Using the unnamed code with PBEsol, I calculated the change in volume per atom and distance to the site's neighbours of 8 point defects in crystals that contain silicon, as listed below.

| crystal | crystal structure | defect | change in volume (%) | mean distance to neighbours (Å) |
|---|---|---|---|---|
| ZrSiO4 | I4_1/amd | B-doped, cell of 48 atoms | -1.3 | 1.48 |
| SiC | zinc blende | 6.25% V | 0.8 | 1.95 |
| Si2Ge3SnN8 | Pm | S-doped, cell of 28 atoms | 4.3 | 2.29 |
| Si15Ge | Cm | Al-doped, cell of 48 atoms | 0.5 | 2.45 |
| SrCu2SiS4 | I-42m | Sb-doped, cell of 32 atoms | 3.6 | 2.49 |
| SiGe7 | Pmn2_1 | Sb-doped, cell of 32 atoms | 2.6 | 2.64 |
| NbPt2Si3 | Pmc2_1 | Zn-doped, cell of 24 atoms | 0.6 | 2.66 |
| TiTaSi2Ge2 | C2 | Hf-doped, cell of 36 atoms | 0.8 | 2.90 |

The change in volume per atom did not follow the distance to the site's neighbours in any clear way here.